CP2K was used to compute the band gaps of 6 crystals of space group I-42d with LDA. The table collects the results. These calculations start from structures that were already relaxed with r2SCAN. Unlike the other values, the mean atomic mass is fixed by the formula alone.

\begin{tabular}{lrr}
\hline
crystal & band gap (eV) & mean atomic mass (u) \\
\hline
InAgSe2 & 0.0 & 95 \\
CuInS2 & 0.0 & 61 \\
MgSnAs2 & 0.5 & 73 \\
ZnSiP2 & 1.2 & 39 \\
InAlN2 & 1.4 & 42 \\
AlCuS2 & 1.6 & 39 \\
\hline
\end{tabular}

- Split the table in two. The 3 crystals that contain indium average 0.5 eV in band gap, the rest 1.1 eV.
- Crystals with a larger band gap mostly have a lower mean atomic mass. The rule is not strict, though.
- Not every crystal fits. MgSnAs2 has a larger band gap than CuInS2, 0.5 eV against 0.0 eV. Yet its mean atomic mass is higher, 73 u against 61 u.